# Values of band gap, effective electron mass and mean nearest-neighbour distance for crystals that contain oxygen

Here 9 crystals that contain oxygen are listed with band gap, effective electron mass and mean nearest-neighbour distance. These values were calculated in VASP 6.6.1 with PBEsol.

| crystal | structure | band gap (eV) | electron mass (mₑ) | mean nearest-neighbour distance (Å) |
|---|---|---|---|---|
| LuYSi2O7 | C2/m | 4.699 | 0.483 | 1.7421 |
| Ba2SrHf3O9 | P4/mmm | 3.547 | 0.463 | 2.2307 |
| ScGa3O6 | P-3m1 | 2.377 | 0.295 | 1.9587 |
| CdSiH2O4 | Pm | 2.220 | 0.331 | 1.3852 |
| TaGe2BiO6 | Amm2 | 2.102 | 1.100 | 1.9220 |
| Mg2Zn2SiGeO8 | Cm | 2.102 | 0.327 | 1.7764 |
| MgIn2GeO6 | R3 | 2.019 | 0.230 | 1.9722 |
| HfMoO5 | C2 | 1.928 | 2.263 | 1.8754 |
| Cd4SiGeO8 | P3m1 | 1.024 | 0.249 | 1.8815 |

At 4.699 eV, LuYSi2O7 has the largest band gap in the table. At the other end stands Cd4SiGeO8, with 1.024 eV. Sorting the table by the band gap does not bring the effective electron masses into any clear order. The 4 crystals that contain germanium have a mean band gap of 1.812 eV. For the others the mean is 2.954 eV.